We collect here the elastic constant C33 and lattice parameter c of 6 crystals of space group P6_222. PBE calculations in the unnamed code provide every value.

| crystal | C33 (GPa) | c (Å) |
|---|---|---|
| NbSi2 | 441 | 6.611 |
| VSi2 | 438 | 6.363 |
| TaGe2 | 388 | 6.808 |
| NbGe2 | 369 | 6.832 |
| NbPb2 | 203 | 7.688 |
| MoPb2 | 188 | 7.622 |

The table shows a tendency for the lattice parameter c to decrease as the elastic constant C33 increases. NbSi2 and VSi2 run against this trend: NbSi2 has the higher elastic constant C33 (441 GPa against 438 GPa), yet its lattice parameter c is larger, 6.611 Å against 6.363 Å. MoPb2 has the lowest elastic constant C33 of the set and NbSi2 the highest, with 188 GPa and 441 GPa.